**Calculated density and volume per atom for crystals of space group P-3m1 that contain tellurium**

Calculations with PBE in VASP 6.6.1 provide the density and volume per atom of the 6 crystals of space group P-3m1 that contain tellurium compiled below. The mean atomic mass requires no calculation, since it is fixed by the chemical formula.

| crystal | mean atomic mass (u) | density (g/cm³) | volume per atom (Å³) |
|---|---|---|---|
| Bi2Te5 | 150.85 | 7.04 | 35.59 |
| Mg5Te3 | 63.04 | 3.74 | 28.01 |
| MgNi3Te4 | 88.85 | 7.22 | 20.44 |
| Zn5Cd2Te | 84.91 | 7.02 | 20.09 |
| Na2TeC2 | 39.52 | 3.63 | 18.09 |
| Pd3RuTe2 | 112.59 | 10.42 | 17.94 |

- The density ranges from 3.63 g/cm³ for Na2TeC2 to 10.42 g/cm³ for Pd3RuTe2.
- A higher density generally goes with a higher mean atomic mass in this set.
- Comparing MgNi3Te4 with Bi2Te5 gives a counterexample. The density of MgNi3Te4 (7.22 g/cm³) exceeds that of Bi2Te5 (7.04 g/cm³), while the mean atomic mass of MgNi3Te4 (88.85 u) is lower than that of Bi2Te5 (150.85 u).